### Volume per atom, density and minimum direct gap of crystals of space group Pmn2_1

Below are rev-vdW-DF2 values of volume per atom, density and minimum direct gap for 11 crystals of space group Pmn2_1, obtained with VASP.

| crystal | volume per atom (Å³) | density (g/cm³) | minimum direct gap (eV) |
|---|---|---|---|
| W2Se3S | 20.0 | 8.813 | 1.1 |
| Pb2TeSe | 32.2 | 8.015 | 0.5 |
| SnPbO2 | 19.0 | 7.830 | 1.7 |
| SnPbTe2 | 33.6 | 7.186 | 0.4 |
| CdSnTeSe | 29.9 | 6.078 | 0.7 |
| BiSbS2I2 | 30.2 | 5.949 | 1.6 |
| GeSnSe2 | 25.4 | 5.703 | 0.8 |
| GeSnPI | 27.7 | 5.230 | 1.0 |
| SiPbS2F2 | 20.6 | 4.539 | 2.2 |
| CdSe4S | 31.7 | 4.021 | 0.5 |
| CaSe4S | 33.2 | 3.233 | 0.4 |

CdSnTeSe and BiSbS2I2 match closely in volume per atom, at 29.9 Å³ and 30.2 Å³, yet their minimum direct gaps are 0.7 eV and 1.6 eV. Where the volume per atom is larger, the minimum direct gap is usually smaller. Compared with GeSnSe2, BiSbS2I2 has a larger volume per atom, 30.2 Å³ against 25.4 Å³, but a larger minimum direct gap, 1.6 eV against 0.8 eV. A mean minimum direct gap of 0.7 eV holds for the 6 crystals that contain selenium, compared with 1.4 eV for the others.